# Computed substitution energy and distance to the site's neighbours for point defects in crystals that contain tantalum

Listed here are the substitution energy and distance to the site's neighbours of 8 point defects in crystals that contain tantalum. Each value was computed with PBE in CP2K 2026.2.

| crystal | crystal structure | defect | substitution energy (eV) | mean distance to neighbours (Å) |
|---|---|---|---|---|
| Sr2TiTaO6 | P4/mmm | Na-doped, cell of 40 atoms | 1.4 | 2.86 |
| HfTa2C3 | I4/mmm | P-doped, cell of 30 atoms | 2.0 | 2.41 |
| TaC | WC type | O-doped, cell of 36 atoms | -4.0 | 2.32 |
| TaWSi4 | C2/m | Ti-doped, cell of 36 atoms | -0.1 | 2.66 |
| TiTaAl6 | Cmmm | Cd-doped, +1.5% biaxial strain in the (001) plane, cell of 32 atoms | 1.4 | 2.88 |
| TaSe2 | – | P-doped, sheet, cell of 36 atoms | 1.3 | 2.45 |
| HfTaPtSe6 | – | S-doped, sheet, cell of 27 atoms | -0.4 | 2.49 |
| ScTaMo4 | F-43m | Zr-doped, cell of 24 atoms | -0.3 | 3.15 |

P-doped HfTa2C3 has the highest substitution energy in the table, 2.0 eV. O-doped TaC has the lowest substitution energy, -4.0 eV. Sorting these crystals by substitution energy gives no clear order in distance to the site's neighbours. The energies are for neutral defects. The reference for exchanged atoms is the pure elements.